**Computed mean nearest-neighbour distance, density and band gap for a set of crystals that contain oxygen**

The mean nearest-neighbour distance, density and band gap in this table belong to 12 crystals that contain oxygen and result from calculations with RPBE in SIESTA 5.4.2. Note the difference in origin: the calculations give the other values, while the formula gives the mean atomic mass.

```
crystal             mean nearest-neighbour distance (Å)  mean atomic mass (u)  density (g/cm³)  band gap (eV)
HfO2 (P4_2/nmc)                                   2.073                    70             9.99            4.7
TaNbO4 (P2_1/c)                                   2.038                    56             7.68            0.0
TaCrO4 (Cmmm)                                     2.002                    49             7.31            0.0
Hf2TiSnO8 (Cm)                                    2.033                    54             6.42            2.9
LiLaZrHfO6 (I-4)                                  2.183                    51             6.17            3.5
W2MoO9 (P4/mmm)                                   1.920                    51             5.94            0.0
ZrTi2N2O (I4mm)                                   2.135                    38             5.85            0.0
BaSrTi2O6 (P4/mmm)                                2.169                    42             5.36            1.7
MgZnO2 (P4/mmm)                                   2.173                    30             4.92            1.6
Ti3SiO8 (Cmmm)                                    1.886                    25             4.08            1.5
ZnP2O6 (C2/c)                                     1.603                    25             3.33            4.7
KAlO2 (Fd-3m)                                     2.168                    25             2.41            3.1
```

The density ranges from 2.41 g/cm³ for KAlO2 up to 9.99 g/cm³ for HfO2. As the density rises, the mean atomic mass tends to rise too. Compare TaCrO4 and LiLaZrHfO6: the density is 7.31 g/cm³ for TaCrO4 and 6.17 g/cm³ for LiLaZrHfO6, while the mean atomic mass is 49 u and 51 u. So TaCrO4 has the higher density but a lower mean atomic mass. LiLaZrHfO6 has the heavier atoms but a lower density than TaCrO4. The reason is the volume per atom, which is 13.77 Å³ for LiLaZrHfO6 and 11.25 Å³ for TaCrO4. The mean density is 7.53 g/cm³ for the 3 crystals that contain hafnium and 5.21 g/cm³ for the rest.